## Survey of point defects in crystals that contain sulfur with respect to maximum atomic spin moment and gap between filled and empty levels

For 7 point defects in crystals that contain sulfur, the maximum atomic spin moment and gap between filled and empty levels were calculated with PBE+D3 using CP2K. The results are collected in the following table. The geometries were taken from an earlier relaxation carried out with PBE+D3(BJ).

| crystal | crystal structure | defect | max. spin moment of an atom (μB) | gap between filled and empty levels (eV) |
|---|---|---|---|---|
| Sn4SeS7 | Pm | N-doped, cell of 24 atoms | 0.87 | 0.17 |
| LiH3CS3 | Pna2_1 | H vacancy (site 3 of 3), cell of 63 atoms | 0.47 | 0.64 |
| Ga3InSe3S | P3m1 | S-on-Ga antisite (next to 1 Ga and 3 Se), cell of 32 atoms | 0.43 | 0.10 |
| BiSCl | Pnma | Sb-doped, cell of 24 atoms | 0.39 | 0.12 |
| Sb2SeSI2 | Pmn2_1 | S-on-Sb antisite (3-fold site), cell of 24 atoms | 0.31 | 0.09 |
| Al2SeS | P-6m2 | Al-on-S antisite, cell of 72 atoms | 0.23 | 0.00 |
| AlPS4 | P222 | P vacancy (site 1 of 2), cell of 23 atoms | 0.18 | 0.00 |

In general, the gap between filled and empty levels is larger where the maximum atomic spin moment is larger, with some exceptions. Not every pair follows the trend, however. N-doped Sn4SeS7 has a larger maximum atomic spin moment than the H vacancy in LiH3CS3, with 0.87 μB compared with 0.47 μB, but its gap between filled and empty levels of 0.17 eV is smaller than the 0.64 eV of the H vacancy in LiH3CS3.